**Calculated density of states near the Fermi level, maximum zone-centre phonon frequency without LO shift and minimum optical phonon frequency for crystals that contain tin**

For 7 crystals that contain tin I calculated the density of states near the Fermi level, maximum zone-centre phonon frequency without LO shift and minimum optical phonon frequency with SG4, using VASP, and collected the results below.

```json
[
  {"crystal": "PdSn (NiAs type)", "DOS within 0.2 eV of the Fermi level (states/eV per atom)": 0.5, "max. phonon at Γ, no LO shift (cm⁻¹)": 223.4, "min. optical phonon at Γ (cm⁻¹)": 114},
  {"crystal": "CoCuAgSn (Pmmm)", "DOS within 0.2 eV of the Fermi level (states/eV per atom)": 0.6, "max. phonon at Γ, no LO shift (cm⁻¹)": 220.5, "min. optical phonon at Γ (cm⁻¹)": 83},
  {"crystal": "CuAgAuSn (Pmmm)", "DOS within 0.2 eV of the Fermi level (states/eV per atom)": 0.3, "max. phonon at Γ, no LO shift (cm⁻¹)": 168.5, "min. optical phonon at Γ (cm⁻¹)": 58},
  {"crystal": "RhSn (NiAs type)", "DOS within 0.2 eV of the Fermi level (states/eV per atom)": 0.4, "max. phonon at Γ, no LO shift (cm⁻¹)": 211.4, "min. optical phonon at Γ (cm⁻¹)": 150},
  {"crystal": "CuAgPdSn (Pmmm)", "DOS within 0.2 eV of the Fermi level (states/eV per atom)": 0.4, "max. phonon at Γ, no LO shift (cm⁻¹)": 189.4, "min. optical phonon at Γ (cm⁻¹)": 68},
  {"crystal": "NiSn (NiAs type)", "DOS within 0.2 eV of the Fermi level (states/eV per atom)": 0.5, "max. phonon at Γ, no LO shift (cm⁻¹)": 264.3, "min. optical phonon at Γ (cm⁻¹)": 142},
  {"crystal": "AuSn (NiAs type)", "DOS within 0.2 eV of the Fermi level (states/eV per atom)": 0.3, "max. phonon at Γ, no LO shift (cm⁻¹)": 166.4, "min. optical phonon at Γ (cm⁻¹)": 55}
]
```

The maximum zone-centre phonon frequency without LO shift runs from 166.4 cm⁻¹ for AuSn up to 264.3 cm⁻¹ for NiSn. There is a rough trend. A higher density of states near the Fermi level usually comes with a higher maximum zone-centre phonon frequency without LO shift. This does not hold for CoCuAgSn and NiSn, though: the density of states near the Fermi level of CoCuAgSn is higher (0.6 states/eV per atom compared with 0.5 states/eV per atom), yet its maximum zone-centre phonon frequency without LO shift is lower than that of NiSn (220.5 cm⁻¹ compared with 264.3 cm⁻¹).